# Crystals of space group Amm2 that contain oxygen: calculated minimum direct gap, volume per atom, lattice parameter c and lattice parameter b

The table below lists minimum direct gap, volume per atom, lattice parameter c and lattice parameter b for 10 crystals of space group Amm2 that contain oxygen. All values were calculated with TPSS in VASP.

\begin{tabular}{lrrrr}
\hline
crystal & minimum direct gap (eV) & volume per atom (Å³) & c (Å) & b (Å) \\
\hline
BaCaTi2O6 & 2.323 & 12.3 & 5.61 & 5.5854 \\
ScTaGe2O6 & 3.226 & 13.4 & 5.79 & 5.8186 \\
Ba2TiSnO6 & 2.631 & 13.7 & 5.81 & 5.7959 \\
Ba2HfTiO6 & 2.787 & 13.9 & 5.85 & 5.8311 \\
ScTaSn2O6 & 2.477 & 13.9 & 5.89 & 5.8449 \\
ScTaPb2O6 & 2.771 & 13.9 & 5.87 & 5.8044 \\
KLaHf2O6 & 3.846 & 13.9 & 5.81 & 5.7928 \\
ScNbPb2O6 & 2.540 & 14.1 & 5.93 & 5.8309 \\
Ba2ScTaO6 & 1.437 & 14.2 & 5.83 & 5.8296 \\
Ba2TiPbO6 & 1.201 & 14.8 & 6.04 & 5.9779 \\
\hline
\end{tabular}

Ba2TiPbO6 shows the largest lattice parameter b in the table, at 5.9779 Å, while BaCaTi2O6 shows the smallest, at 5.5854 Å. As a general tendency, the lattice parameter c is larger in crystals whose lattice parameter b is larger. An exception appears for Ba2ScTaO6 and ScTaPb2O6, where Ba2ScTaO6 has the larger lattice parameter b (5.8296 Å against 5.8044 Å) but a smaller lattice parameter c (5.83 Å against 5.87 Å).